### Mean nearest-neighbour distance and surface energy for films with (010) faces

For 6 films with (010) faces we calculated the mean nearest-neighbour distance and surface energy with CHGNet 0.3.0 in the chgnet package. The values are set out in the following table.

```
crystal          crystal structure    film  mean nearest-neighbour distance (Å)  surface energy (J/m²)
FeB(010)                      Pnma   8.8 Å                               1.9190                    1.7
MgZn3O4(010)                  Amm2  11.9 Å                               1.9348                    2.1
TiNbO4(010)                   Cmmm  13.6 Å                               1.9450                    0.3
ZrO2(010)                   P2_1/c   7.9 Å                               2.0495                    1.6
PdGe(010)                     Pnma   8.9 Å                               2.5224                    0.6
MgZn2Te2Se(010)               Imm2   8.6 Å                               2.5567                    0.2
```

MgZn2Te2Se(010) shows the largest mean nearest-neighbour distance in the table, at 2.5567 Å, whilst FeB(010) shows the smallest, at 1.9190 Å. The data suggest that the surface energy is generally lower for crystals with a larger mean nearest-neighbour distance. This does not hold for every pair. MgZn3O4(010) has the larger mean nearest-neighbour distance (1.9348 Å against 1.9190 Å for FeB(010)), yet its surface energy is higher: 2.1 J/m² against 1.7 J/m². MgZn3O4(010) and TiNbO4(010) have nearly the same mean nearest-neighbour distance (1.9348 Å and 1.9450 Å) but clearly different surface energies (2.1 J/m² and 0.3 J/m²).